### Table of maximum zone-centre phonon frequency without LO shift and volume per atom: crystals that contain antimony

Calculated with PET-OMAD-S in UPET, the maximum zone-centre phonon frequency without LO shift and volume per atom of 11 crystals that contain antimony are collected in the table below.

<table>
<tr><th>crystal</th><th>structure</th><th>max. phonon at Γ, no LO shift (cm⁻¹)</th><th>volume per atom (Å³)</th></tr>
<tr><td>SrSnSb</td><td>R3</td><td>170.06</td><td>34.496</td></tr>
<tr><td>AlIn5Sb6</td><td>P3m1</td><td>305.87</td><td>33.660</td></tr>
<tr><td>KMgSb</td><td>P4/nmm</td><td>258.94</td><td>31.065</td></tr>
<tr><td>ScGeSbTe4</td><td>I-4m2</td><td>188.36</td><td>29.356</td></tr>
<tr><td>In6SbAs3P2</td><td>Cm</td><td>307.13</td><td>28.196</td></tr>
<tr><td>CdSnSbCl</td><td>Amm2</td><td>146.56</td><td>25.438</td></tr>
<tr><td>Al2GaSbAs2</td><td>Cm</td><td>346.08</td><td>24.753</td></tr>
<tr><td>Ga5SbAs6</td><td>Pmm2</td><td>265.00</td><td>24.293</td></tr>
<tr><td>AlGa3Sb2P2</td><td>Pmm2</td><td>388.73</td><td>24.120</td></tr>
<tr><td>Li3Sb</td><td>Fm-3m</td><td>345.34</td><td>17.045</td></tr>
<tr><td>B3Sb2N5</td><td>R3m</td><td>1142.31</td><td>9.834</td></tr>
</table>

The largest volume per atom in the table belongs to SrSnSb, at 34.496 Å³, and the smallest to B3Sb2N5, at 9.834 Å³. Where the volume per atom is larger, the maximum zone-centre phonon frequency without LO shift is usually lower. Compare AlIn5Sb6 with CdSnSbCl: the volume per atom is 33.660 Å³ against 25.438 Å³, while the maximum zone-centre phonon frequency without LO shift is 305.87 cm⁻¹ against 146.56 cm⁻¹, so AlIn5Sb6 has the higher maximum zone-centre phonon frequency without LO shift despite the larger volume per atom.